### Calculated band gaps for crystals that contain selenium

In this section we compare 15 crystals that contain selenium. With HSE06@PBE in GPAW, we calculate their band gaps, which the table lists. The calculations use crystal structures that we relax beforehand with rev-vdW-DF2. The column for mean atomic mass needs no calculation, since the formula alone determines it.

```
crystal     structure  band gap (eV)  mean atomic mass (u)
B2SeC            P3m1           1.42                  28.2
HgPbSeS           R3m           0.86                 129.7
Sn4Se5S3           Cm           1.30                  80.5
Mo4Te6SeS          Pm           1.03                 105.0
Pb2TeSe          C2/m           1.07                 155.2
BiSbTeSeS          Cm           0.60                 113.9
WMoSe2S2        P-6m2           1.40                  83.6
Pb8Se7S          Amm2           0.69                 140.2
Sn3SeO6           P-1           2.62                  53.1
Mo2Se3S          P3m1           1.24                  76.8
WMoTe2Se2          Cm           1.16                 115.5
HfPtSe4          P2/m           0.46                 114.9
GeSnSe2            Cm           0.98                  87.3
Mo4Se5S3           Pm           1.27                  72.9
Mo4Te4SeS3         Pm           1.00                  89.1
```

Most crystals follow one pattern here: the larger the band gap, the lower the mean atomic mass. The trend breaks for Pb2TeSe and BiSbTeSeS. Although the band gap of Pb2TeSe is larger (1.07 eV, compared with 0.60 eV for BiSbTeSeS), the mean atomic mass of Pb2TeSe is higher (155.2 u, compared with 113.9 u). Averaged over the 3 crystals that contain tin, the band gap is 1.63 eV. For the remaining crystals, the mean is 1.02 eV.